Computed density of states near the Fermi level, density and Fermi velocity for crystals that contain tungsten

Below, 14 crystals that contain tungsten with their density of states near the Fermi level, density and Fermi velocity, each value calculated at the r2SCAN level in GPAW.

```
crystal              DOS within 0.2 eV of the Fermi level (states/eV per atom)  density (g/cm³)  mean Fermi velocity (×10⁵ m/s)
Ta2OsW (Heusler)                                                          0.22             18.7                           4.654
WSi2 (P6/mmm)                                                             0.40              9.6                           8.137
W2C (CdI2 type)                                                           0.45             16.8                           7.157
WMo (CsCl type)                                                           0.47             14.7                           6.532
W2Mo (I4/mmm)                                                             0.47             16.2                           7.386
ZrWSi2 (Pmmm)                                                             0.52              8.6                           5.864
TiRu2W (P4/mmm)                                                           0.68             12.3                           4.652
W2Mo (Immm)                                                               0.69             15.8                           6.994
V2WMo (Heusler)                                                           0.73             10.9                           6.022
Al2NiW (Heusler)                                                          0.76              9.0                           4.271
PtIrRuW (Pmm2)                                                            0.80             19.1                           3.492
Al2W (antifluorite)                                                       1.01              7.0                           4.187
Ta3W (Cmmm)                                                               1.02             17.2                           5.074
HfW (R-3m)                                                                1.28             16.0                           4.657
```

The density of PtIrRuW is the highest in the set (19.1 g/cm³), and that of Al2W is the lowest (7.0 g/cm³). I see no consistent connection between density of states near the Fermi level and density in these data. With density of states near the Fermi level at 1.01 states/eV per atom and 1.02 states/eV per atom, Al2W and Ta3W are almost equal there, yet their density differs: 7.0 g/cm³ against 17.2 g/cm³.